Chromium-doped crystals: distance to the site's neighbours and change in volume per atom

This table gives calculated values of distance to the site's neighbours and change in volume per atom for 8 chromium-doped crystals. The calculations were done with SevenNet-0 in SevenNet 0.13.0.

| crystal | crystal structure | defect | mean distance to neighbours (Å) | change in volume (%) |
|---|---|---|---|---|
| SnSeS | Imma | Cr-doped, cell of 24 atoms | 2.47 | −2.404 |
| Cu2ZnSnS4 | I-4 | Cr-doped, cell of 32 atoms | 2.27 | −2.098 |
| NiCO3 | R-3c | Cr-doped, cell of 40 atoms | 2.04 | −1.083 |
| FePd3 | Cu3Au type | Cr-doped, cell of 32 atoms | 2.76 | −0.138 |
| NiWO4 | P2/c | Cr-doped, cell of 24 atoms | 2.05 | 0.193 |
| ZnS | wurtzite | Cr-doped, cell of 36 atoms | 2.37 | 0.374 |
| BaAl9Fe2 | P6/mmm | Cr-doped, cell of 24 atoms | 2.51 | 1.455 |
| Ni2SiO4 | spinel | Cr-doped, cell of 28 atoms | 1.81 | 1.692 |

Knowing the distance to the site's neighbours of a crystal in this table tells us little about its change in volume per atom. Of the crystals in the table, Cr-doped FePd3 has the largest distance to the site's neighbours, at 2.76 Å, and Cr-doped Ni2SiO4 has the smallest, at 1.81 Å. If we pick out the 3 crystals that contain oxygen, their average distance to the site's neighbours is 1.97 Å. For the others, it is 2.48 Å.